### Computed density, elastic constant C12 and shear modulus of crystals of four elements

This table gives calculated values of the density, elastic constant C12 and shear modulus for 13 crystals of four elements. All values come from PET-MAD-S 1.6+D3(BJ) calculations run in UPET 0.3.1. The calculations say nothing about whether each of these crystals can be made. Some of them have so far existed only on paper.

```
crystal	density (g/cm³)	C12 (GPa)	shear modulus (GPa)
Lu2ScInN4 (R3m)	9.5	92	129.26
AlCd2AgS4 (I-42m)	4.4	58	17.74
Li2BiSbO6 (R3)	6.8	57	88.35
Al2Ga3InP6 (R3)	3.7	54	45.48
Mg3CdSeS3 (P3m1)	3.1	49	18.63
Sn4Te3SeS4 (P3m1)	5.5	38	14.72
BaCd2SeC (P3m1)	6.4	32	32.78
SrCa2SbN (P4/mmm)	4.2	32	48.20
TiSnSe3S (P3m1)	5.2	32	23.42
Ga2In2Se3S (P3m1)	5.1	26	18.62
LiIn3P2Te2 (P-4m2)	4.9	17	19.26
BaLiTeF (P4/nmm)	5.0	15	25.63
V2MoSiO10 (P-4)	3.8	2	39.92
```

If you sort the crystals by density, the elastic constant C12 column shows no clear pattern. Of all crystals in the table, Lu2ScInN4 has the highest elastic constant C12 (92 GPa), and V2MoSiO10 has the lowest elastic constant C12 (2 GPa).